Table of density, band gap and mean nearest-neighbour distance for crystals of space group R-3m that contain tellurium

Here we list 6 crystals of space group R-3m that contain tellurium together with their density, band gap and mean nearest-neighbour distance. The values are results of HSE06 calculations that we run in the unnamed plane-wave code. The formula gives the mean atomic mass, so no calculation enters it.

```
crystal    density (g/cm³)  band gap (eV)  mean atomic mass (u)  mean nearest-neighbour distance (Å)
SnPb6Te7              7.81            1.0                 161.1                                 3.24
Pb5Te3Se2             8.08            1.0                 157.7                                 3.17
Pt4GeTe5             11.41            0.0                 149.1                                 2.76
Y2AsTe                5.91            0.0                  95.1                                 2.93
Sn2TeS3               4.88            0.8                  76.9                                 2.63
Sc2AsTe               5.35            0.0                  73.1                                 2.77
```

The table shows a tendency for mean atomic mass and density to rise together. The tendency does not hold for SnPb6Te7 and Pt4GeTe5. With 161.1 u against 149.1 u, SnPb6Te7 has the higher mean atomic mass, yet its density (7.81 g/cm³) is lower than that of Pt4GeTe5 (11.41 g/cm³). With a volume per atom of 34.2 Å³ against 21.7 Å³, SnPb6Te7 spreads its mass over more space than Pt4GeTe5 does. That is why it is less dense even with the heavier atoms.